Listed here are 17 crystals that contain zirconium together with their density and mean nearest-neighbour distance, which were obtained from PET-OMAD-S calculations in UPET. As for the mean atomic mass, it is fixed by the formula and does not depend on the calculations.

```
crystal      structure  density (g/cm³)  mean nearest-neighbour distance (Å)  mean atomic mass (u)
ZrHfN2           P-3m1            10.71                                 2.25                  74.4
ZrPbBiN           P3m1             8.99                                 2.45                 130.4
ZrTiPb2O6         P4mm             8.05                                 2.07                  64.9
ZrTiNi2Sn2       P-4m2             7.68                                 2.58                  82.3
ZrHf2Se6         P-3m1             7.54                                 2.79                 102.4
Zr2Ag2Si3Ge      P-4m2             6.87                                 2.69                  69.4
Zr2HfSiO8          I-4             6.79                                 1.88                  43.1
ZrHfSe4          I-4m2             6.50                                 2.63                  97.6
ZrHfSe4         P2_1/m             6.23                                 2.58                  97.6
ZrV3C4           Pm-3m             6.20                                 2.14                  36.5
Zr4SiC            Imma             5.72                                 2.35                  67.5
Zr2SN2           P-3m1             5.67                                 2.26                  48.5
CaLa2Zr          P-3m1             5.29                                 3.36                 102.3
Zr2AlB6           R-3m             5.24                                 2.00                  30.5
ZrSi4GeN8         C2/m             4.85                                 1.85                  27.7
ZrSiO4        I4_1/amd             4.65                                 1.71                  30.6
ZrSi5C6           P3m1             3.73                                 1.91                  25.3
```

In most cases, a higher density goes together with a higher mean atomic mass. Compared with CaLa2Zr, ZrTiPb2O6 has a higher density (8.05 g/cm³ vs. 5.29 g/cm³) and still a lower mean atomic mass (64.9 u vs. 102.3 u), contrary to the trend. The lower density of CaLa2Zr compared with ZrTiPb2O6 comes from the volume per atom, which is 32.087 Å³ against 13.395 Å³. This larger volume more than makes up for the heavier atoms of CaLa2Zr. Splitting the table into the 6 crystals that contain silicon and the rest gives mean values of density of 5.43 g/cm³ and 7.10 g/cm³, respectively.

Calculations of this kind do not show whether all of these crystals can be made, and some of them exist only on paper.